We calculated elastic constant C12, elastic constant C11 and maximum zone-centre phonon frequency without LO shift for 17 crystals of space group P-6m2 with PET-OMat-S. UPET was used for all runs. The results are listed below.

\begin{tabular}{lrrr}
\hline
crystal & C12 (GPa) & C11 (GPa) & max. phonon at Γ, no LO shift (cm⁻¹) \\
\hline
NiIrRu2 & 181 & 476.3 & 249.3 \\
Al5GaN6 & 177 & 343.4 & 719.0 \\
RhRu9 & 171 & 525.0 & 252.7 \\
Mn2CoRuGe2 & 170 & 252.0 & 285.1 \\
NiRu11 & 169 & 512.6 & 259.7 \\
HfNbC2 & 162 & 405.4 & 649.4 \\
Al3Ru3W2 & 147 & 313.8 & 376.6 \\
NbCo4W & 143 & 378.6 & 374.6 \\
Al2Ni7Sn2 & 142 & 237.8 & 312.1 \\
FeNi9 & 137 & 303.1 & 295.8 \\
In2AgAuPd2 & 132 & 145.4 & 178.1 \\
ScAl3C3 & 127 & 233.9 & 704.8 \\
Cr3Fe3Ge2 & 108 & 222.1 & 299.6 \\
Cr3Fe3Sn2 & 94 & 183.4 & 267.4 \\
Cr3Fe3Pb2 & 81 & 162.2 & 245.2 \\
Mn6AlSn & 61 & 167.1 & 301.5 \\
KBa2PCl2 & 20 & 40.1 & 308.4 \\
\hline
\end{tabular}

A higher elastic constant C11 tends to go with a higher elastic constant C12. This is a tendency, not a strict rule. The tendency does not hold for NbCo4W and Mn2CoRuGe2. Here NbCo4W has the higher elastic constant C11, 378.6 GPa against 252.0 GPa, but a lower elastic constant C12, 143 GPa against 170 GPa. The elastic constant C12 drops at each step down the group in the series Cr3Fe3Ge2 108 GPa, Cr3Fe3Sn2 94 GPa, Cr3Fe3Pb2 81 GPa. Of the crystals listed, 5 contain ruthenium. Their mean elastic constant C12 is 168 GPa, against 115 GPa for the others. For NiIrRu2 the elastic constant C12 is 181 GPa, the highest value here. For KBa2PCl2 it is 20 GPa, the lowest value.